# Results for crystals that contain tin: estimated Vickers hardness, volume per atom and longitudinal speed of sound

Calculations with GFN1-xTB in tblite 0.8.0 gave the estimated Vickers hardness, volume per atom and longitudinal speed of sound listed here for 10 crystals that contain tin.

```
crystal    structure  estimated Vickers hardness (GPa)  volume per atom (Å³)  longitudinal speed of sound (km/s)
SiGe3Sn2          Cm                              3.83                26.361                                 4.5
Si3GeSnC5     C222_1                             17.45                11.848                                 8.5
SiSn5          P-3m1                              2.35                31.911                                 3.8
Si8Ge3Sn          Cm                              5.38                23.246                                 6.1
Si6Ge5Sn        P31m                              5.47                23.625                                 5.7
Si2Ge3Sn          Cc                              5.14                24.409                                 5.2
Si2GeSn         P31m                              4.83                24.799                                 5.4
Si5Sn         Cmc2_1                              4.42                24.840                                 6.2
Si5Sn3          Cmm2                              3.53                24.535                                 5.0
Si5GeSn2        Cmm2                              4.78                23.622                                 5.3
```

The lowest estimated Vickers hardness in the table belonged to SiSn5 (2.35 GPa), the highest to Si3GeSnC5 (17.45 GPa). A larger volume per atom tended to go with a lower estimated Vickers hardness. A counterexample was Si2Ge3Sn compared with Si5GeSn2. Its volume per atom of 24.409 Å³ exceeded the 23.622 Å³ of Si5GeSn2, but its estimated Vickers hardness of 5.14 GPa was higher than the 4.78 GPa of Si5GeSn2. Si5Sn and Si5Sn3 likewise departed from the tendency. With 24.840 Å³, Si5Sn had a larger volume per atom than Si5Sn3, which had 24.535 Å³, but the estimated Vickers hardness of Si5Sn (4.42 GPa) was higher than that of Si5Sn3 (3.53 GPa).